### Films that contain beryllium, calculated minimum direct gap, ionisation energy and electron affinity

Using GPAW 26.7.0 with HSE06@PBE, we computed the minimum direct gap, ionisation energy and electron affinity of 10 films that contain beryllium. The table gives the values. Before these calculations, all structures had already been relaxed with PBE.

```
crystal            crystal structure                    film  minimum direct gap (eV)  ionisation energy (eV)  electron affinity (eV)
MgBe3O4(010)                      Cm                   7.1 Å                    5.555                     7.2                   1.643
CaBe2CS(11-20)                  P3m1                   5.1 Å                    2.183                     3.8                   1.766
LiBeP(100)                    P4/nmm                   3.6 Å                    2.496                     4.5                   2.033
BeTe(11-20)                 wurtzite                  14.0 Å                    3.001                     5.7                   2.822
Zn3Be3Se2S4(010)                  Cm                  16.8 Å                    3.950                     6.8                   3.046
ZnBeO2(11-20)                   P3m1                   5.9 Å                    4.319                     7.6                   3.287
ZnBe3O4(010)                    Amm2                  17.0 Å                    4.412                     7.9                   3.727
BeCdHgTe3(11-20)                P3m1                   8.9 Å                    1.870                     5.6                   3.743
Li3Be5Ag2As5(100)                  –  9 Å, Ag at the surface                    1.038                     4.8                   3.790
BeCd2Se2S(010)                  Imm2                  18.4 Å                    2.047                     6.0                   3.941
```

The largest minimum direct gap in the table was found for MgBe3O4(010), at 5.555 eV. The smallest minimum direct gap was that of Li3Be5Ag2As5(100), at 1.038 eV. In most cases, the crystals with the larger minimum direct gap also showed the higher ionisation energy. The trend did not hold for CaBe2CS(11-20) and BeCdHgTe3(11-20): CaBe2CS(11-20) had the larger minimum direct gap (2.183 eV, against 1.870 eV for BeCdHgTe3(11-20)), but its ionisation energy, 3.8 eV, was lower than that of BeCdHgTe3(11-20), 5.6 eV. The trend also failed for LiBeP(100) and BeCd2Se2S(010). Although LiBeP(100) had a larger minimum direct gap than BeCd2Se2S(010) (2.496 eV vs. 2.047 eV), the ionisation energy of LiBeP(100) (4.5 eV) was lower than that of BeCd2Se2S(010) (6.0 eV). The 3 crystals that contain oxygen had a mean minimum direct gap of 4.762 eV, the others one of 2.369 eV.